### Computed density and volume per atom for crystals of space group P2/m

For 17 crystals of space group P2/m, the table reports the density and volume per atom as calculated with r2SCAN in VASP. The formula of each crystal fixes its mean atomic mass, so this column is not a calculated result.

```
crystal,density (g/cm³),mean atomic mass (u),volume per atom (Å³)
Ta5NbV2C8,11.6,74.7,10.691
In4Cu7Au,10.0,91.8,15.260
NbRuN2,9.0,55.5,10.258
VMo3N4,8.5,49.4,9.679
Zn2PbN2,8.2,73.2,14.900
IrRuMo2O8,7.8,51.1,10.933
ZrHfTi6N8,6.9,41.8,10.111
HfTi7N8,6.6,39.1,9.813
TiNbC2,6.4,41.2,10.731
InCu7O4,6.1,52.0,14.160
LiZnGa2,5.7,52.9,15.502
NiPdRu2Si8,5.6,49.3,14.647
Al3InAs4,5.3,61.9,19.468
Zr3SiO8,5.1,35.8,11.606
TiNi2RuSi8,4.8,40.9,14.230
BaSnF6,4.8,46.3,16.160
YSc5N6,4.6,33.1,12.010
```

The density and the mean atomic mass mostly rise together: a higher density usually comes with a higher mean atomic mass. Against the trend, the mean atomic mass of ZrHfTi6N8 is lower than that of Al3InAs4, 41.8 u against 61.9 u, although its density is higher, 6.9 g/cm³ against 5.3 g/cm³. The atoms of Al3InAs4 weigh more on average than those of ZrHfTi6N8, but they also occupy more space (19.468 Å³ against 10.111 Å³ per atom). This makes Al3InAs4 the less dense crystal. Among the crystals that contain niobium, 3 in number, the density averages 9.0 g/cm³. Among the rest it averages 6.4 g/cm³.